## Crystals that contain cadmium: Young's modulus and bulk modulus

For 19 crystals that contain cadmium I computed the Young's modulus and bulk modulus with PET-OMAD-S in UPET, and the results are collected in the table below. The mean atomic mass does not depend on the calculations at all, as it is fixed by the formula.

```
crystal               Young's modulus (GPa)  mean atomic mass (u)  bulk modulus (GPa)
CdHg2Te3 (I-4m2)                       27.7                   149               38.33
K6ZnCdH10 (I-42m)                      29.1                    23               16.35
ZnCd3Hg4Te8 (Cm)                       35.4                   139               40.87
BeCd2Te2Se (P3m1)                      36.2                    95               45.85
MgCd3TeSe3 (P3m1)                      37.4                    91               46.38
CdHg2Se2S (Cmc2_1)                     38.1                   117               53.00
CdHg4S5 (R3m)                          38.4                   108               59.36
Mg2Zn2CdTe5 (I-4m2)                    41.4                    93               40.07
Mg6Cd2SeS7 (Cm)                        42.5                    42               54.83
CdSnTeSe (R3m)                         43.4                   109               51.80
Ga2CdTe4 (I-4)                         44.2                   109               29.19
ZnCd2HgSe4 (P-4m2)                     46.4                   101               53.36
Zn2Cd2TeSe3 (Cm)                       49.7                    90               51.30
Cd2Sn2TeSe3 (P4/mmm)                   63.4                   103               54.27
Li4Ga2CdPd (R3m)                       69.8                    48               57.03
Zn3CdSeS3 (Cm)                         70.5                    60               67.45
Mg2CdAsCl3 (P4/mmm)                    75.3                    49               54.18
CdPt2 (cubic Laves)                   130.0                   168              183.32
Ca3CdO4 (Pm-3m)                       173.2                    37              115.35
```

As a rough rule in this table, the bulk modulus is higher for crystals whose Young's modulus is higher, although not every pair follows it. This does not hold for Zn2Cd2TeSe3 and CdHg4S5: the Young's modulus of Zn2Cd2TeSe3 is higher (49.7 GPa compared with 38.4 GPa), but its bulk modulus is lower, 51.30 GPa against 59.36 GPa.

A further case that does not fit is Ga2CdTe4 compared with MgCd3TeSe3: even with the higher Young's modulus of the two, 44.2 GPa against 37.4 GPa, Ga2CdTe4 shows a lower bulk modulus of 29.19 GPa, while MgCd3TeSe3 sits at 46.38 GPa. Looking at the bulk modulus, the extremes are CdPt2 at 183.32 GPa and K6ZnCdH10 at 16.35 GPa.